For 10 crystals of four elements, the mean nearest-neighbour distances given below were obtained from PBEsol calculations performed with Quantum ESPRESSO. The mean atomic mass is not a calculated quantity but follows directly from the chemical formula.

```
crystal      structure  mean atomic mass (u)  mean nearest-neighbour distance (Å)
Hg2PbTeSe2        Immm                148.99                                2.837
InNiAuPd          P3m1                119.23                                2.644
TiAlCoPt          Pmmm                 82.22                                2.599
CsYNi4As4         C2/m                 75.63                                2.462
CoNi2Pd3Si3      I-4m2                 64.43                                2.386
Hf4Ti4CN7         Amm2                 63.47                                2.153
Ti2Ta2NbC5         R3m                 61.06                                2.186
NiPd2RuSi4          Pm                 60.62                                2.369
Li2NiW2O8          P-1                 43.71                                1.876
YSc2GaN4          Pmm2                 38.07                                2.194
```

For most of the crystals, a higher mean atomic mass goes together with a larger mean nearest-neighbour distance. Not all crystals follow this pattern. The mean atomic mass is higher for Hf4Ti4CN7 (63.47 u) than for NiPd2RuSi4 (60.62 u), whereas the mean nearest-neighbour distance of Hf4Ti4CN7 (2.153 Å) is smaller than that of NiPd2RuSi4 (2.369 Å). The mean nearest-neighbour distance is largest for Hg2PbTeSe2 (2.837 Å) and smallest for Li2NiW2O8 (1.876 Å).